# Elastic constant C33, elastic constant C13 and volume per atom for a set of crystals of space group R-3 that contain oxygen

For 11 crystals of space group R-3 that contain oxygen, the table gives the elastic constant C33, elastic constant C13 and volume per atom. These are calculated values, obtained with rigid-ion Morse in LAMMPS.

| crystal | C33 (GPa) | C13 (GPa) | volume per atom (Å³) |
|---|---|---|---|
| Sc4Zr2TiO12 | 287 | 157.10 | 11.682 |
| MgSiO3 | 354 | 81.87 | 9.257 |
| Sc4ZrTi2O12 | 293 | 151.76 | 11.407 |
| ZrCoO3 | 200 | 82.91 | 12.000 |
| ZrZnO3 | 215 | 84.35 | 11.722 |
| ScAlO3 | 400 | 151.97 | 10.029 |
| MgGeO3 | 304 | 89.96 | 9.925 |
| ZnSnO3 | 232 | 78.77 | 11.221 |
| Sc2O3 | 219 | 89.98 | 12.370 |
| Ba2Zr2Ge3O12 | 203 | 95.26 | 12.546 |
| MgSnO3 | 226 | 84.26 | 11.453 |

By and large, the volume per atom and the elastic constant C33 move in opposite directions here: where the volume per atom is larger, the elastic constant C33 is usually lower. There are exceptions, Sc4Zr2TiO12 among them. Its volume per atom (11.682 Å³) is larger than that of ZnSnO3 (11.221 Å³), while its elastic constant C33 (287 GPa) is higher than that of ZnSnO3 (232 GPa). ScAlO3 and MgGeO3 have nearly the same volume per atom (10.029 Å³ and 9.925 Å³), but their elastic constants C33 differ clearly: 400 GPa against 304 GPa. The volume per atom climbs steadily through MgSiO3 9.257 Å³, MgGeO3 9.925 Å³, MgSnO3 11.453 Å³, where only one element changes, each time to the next one down the same group.